Listed below are 13 films with (11-20) faces with their minimum direct gap and electron affinity. These are calculated values, obtained with PBEsol in Quantum ESPRESSO.

| crystal | crystal structure | film | minimum direct gap (eV) | electron affinity (eV) |
|---|---|---|---|---|
| GaInAsN(11-20) | P3m1 | 3.8 Å | 1.83 | 3.59 |
| Zn4HgS5(11-20) | R3m | 7.7 Å | 1.81 | 4.14 |
| ZnCdTe2(11-20) | R3m | 8.9 Å | 1.62 | 3.63 |
| Ge(11-20) | P6_3/mmc | 8.0 Å, H-capped | 1.60 | 3.27 |
| ZnHgSeS(11-20) | R3m | 8.1 Å | 1.18 | 4.51 |
| AlGa2Sb2P(11-20) | P3m1 | 8.4 Å | 1.09 | 4.14 |
| Ga3Sb2P(11-20) | P3m1 | 8.3 Å | 1.05 | 4.04 |
| InAgSe2(11-20) | P3m1 | 8.6 Å | 0.82 | 4.71 |
| Al2PN(11-20) | R3m | 10.3 Å | 0.74 | 4.15 |
| In3SbAs2(11-20) | P3m1 | 6.6 Å | 0.59 | 4.52 |
| Ga3In2As5(11-20) | R3m | 6.2 Å | 0.59 | 4.72 |
| Ga2CuAgO4(11-20) | P-6m2 | 4.5 Å | 0.43 | 4.28 |
| GaIn2AsN2(11-20) | P3m1 | 7.2 Å | 0.39 | 4.48 |

There is a general tendency for the electron affinity to be smaller where the minimum direct gap is larger. An exception can be seen in InAgSe2(11-20), whose minimum direct gap (0.82 eV) is larger than that of Ga2CuAgO4(11-20) (0.43 eV), while its electron affinity (4.71 eV) is larger than that of Ga2CuAgO4(11-20) (4.28 eV). Another exception is ZnHgSeS(11-20), whose minimum direct gap of 1.18 eV is larger than that of Al2PN(11-20) (0.74 eV), while its electron affinity (4.51 eV) is nonetheless larger than the value for Al2PN(11-20) (4.15 eV).